**Films with (110) faces and their mean nearest-neighbour distance and surface energy**

Below are 10 films with (110) faces. Their mean nearest-neighbour distance and surface energy were calculated with PET-MAD-S 1.6+D3(BJ). The program was UPET.

| crystal | crystal structure | film | mean nearest-neighbour distance (Å) | surface energy (J/m²) |
|---|---|---|---|---|
| TaP(110) | I4_1md | 8.2 Å | 2.46 | 2.746 |
| NbP(110) | I4_1md | 7.0 Å | 2.45 | 2.633 |
| InN(110) | zinc blende | 14.1 Å | 2.12 | 1.704 |
| ScAlN2(110) | P4/mmm | 4.3 Å | 2.04 | 1.568 |
| YScInN3(110) | I4mm | 9.5 Å | 2.25 | 1.304 |
| GaAs(110) | zinc blende | 10.0 Å | 2.43 | 0.829 |
| CdSnAs2(110) | I-42d | 4.3 Å | 2.55 | 0.618 |
| InSb(110) | zinc blende | 11.5 Å | 2.81 | 0.579 |
| InAgSe2(110) | I-42d | 13.1 Å | 2.58 | 0.456 |
| NaBr(110) | rock salt | 8.4 Å | 2.86 | 0.421 |

The largest mean nearest-neighbour distance in the table belongs to NaBr(110), at 2.86 Å. The smallest belongs to ScAlN2(110), at 2.04 Å. As a rule, a higher surface energy goes with a smaller mean nearest-neighbour distance in this table. Not every pair follows the trend. For TaP(110), the surface energy is 2.746 J/m² and the mean nearest-neighbour distance is 2.46 Å. For ScAlN2(110), they are 1.568 J/m² and 2.04 Å. So TaP(110) has the higher surface energy but the larger mean nearest-neighbour distance. Compare NbP(110) with YScInN3(110). The surface energy is 2.633 J/m² for NbP(110) and 1.304 J/m² for YScInN3(110). NbP(110) thus has the higher surface energy. Its mean nearest-neighbour distance is nevertheless larger, with 2.45 Å versus 2.25 Å. This is another exception.